Computed Fermi velocity, density of states near the Fermi level and volume per atom for crystals of two elements

Calculated values of Fermi velocity, density of states near the Fermi level and volume per atom for 14 crystals of two elements are collected in the table. All calculations used PBE+D3 and were run in CP2K.

| crystal | structure | mean Fermi velocity (×10⁵ m/s) | DOS within 0.2 eV of the Fermi level (states/eV per atom) | volume per atom (Å³) |
|---|---|---|---|---|
| BP | rock salt | 10.89 | 0.372 | 9.84 |
| Li3Pb | Fm-3m | 8.99 | 0.300 | 18.36 |
| NaAu2 | P6/mmm | 12.81 | 0.239 | 18.59 |
| AlCd | R-3m | 13.67 | 0.363 | 19.31 |
| Li3Mg | Fm-3m | 7.90 | 0.504 | 19.83 |
| InAg | WC type | 11.83 | 0.273 | 20.52 |
| LiIn | R-3m | 9.21 | 0.449 | 20.92 |
| LuSe | rock salt | 8.70 | 0.470 | 21.98 |
| Ca2N | R-3m | 4.56 | 0.305 | 23.76 |
| KAu2 | P6/mmm | 10.01 | 0.205 | 26.94 |
| InSe | zinc blende | 4.82 | 0.591 | 34.93 |
| BaSb2 | P6/mmm | 4.95 | 0.567 | 36.14 |
| SrPb | Cmcm | 4.51 | 0.450 | 36.80 |
| BaLi2 | P6/mmm | 4.67 | 0.697 | 37.79 |

Crystals with a larger volume per atom tend to have a lower Fermi velocity. The trend does not hold for InAg relative to Li3Pb. The volume per atom is larger for InAg (20.52 Å³) than for Li3Pb (18.36 Å³), while the Fermi velocity is higher for InAg (11.83 ×10⁵ m/s) than for Li3Pb (8.99 ×10⁵ m/s). Li3Pb and NaAu2 are almost alike in volume per atom, at 18.36 Å³ and 18.59 Å³, while their values of Fermi velocity, 8.99 ×10⁵ m/s and 12.81 ×10⁵ m/s, are well apart.